Below are the change in volume per atom and substitution energy of 9 point defects in crystals that contain selenium. They were calculated with VASP, using rev-vdW-DF2.

| crystal | crystal structure | defect | change in volume (%) | substitution energy (eV) |
|---|---|---|---|---|
| PtSnSe4 | P2/m | As-doped, cell of 24 atoms | -2.457 | 0.86 |
| HfSnSe2S2 | P3m1 | Ga-doped, cell of 24 atoms | -1.740 | 0.26 |
| AlSe | P-6m2 | P-doped, cell of 32 atoms | -1.709 | 1.52 |
| GeSb2Te2Se2 | R3m | Al-doped, cell of 28 atoms | -0.781 | -0.28 |
| NbWTeSe3 | P3m1 | Sb-doped, −1% biaxial strain in the (0001) plane, cell of 24 atoms | -0.279 | 1.90 |
| Mo4Te7Se | P3m1 | I-doped, cell of 36 atoms | -0.078 | 0.63 |
| ZrTiTeSe3 | Pm | Al-doped, cell of 24 atoms | 0.687 | 1.61 |
| TiMoSe2S2 | P3m1 | Sb-doped, cell of 24 atoms | 0.989 | 1.32 |
| PdPtSe4 | P2_1/c | I-doped, cell of 24 atoms | 1.937 | 0.64 |

Of all entries, the substitution energy of Sb-doped NbWTeSe3 was highest (1.90 eV), and that of Al-doped GeSb2Te2Se2 was lowest (-0.28 eV). The substitution energy showed no clear dependence on change in volume per atom across the table. The pure elements served as the reservoir for exchanged atoms, and the defects were neutral.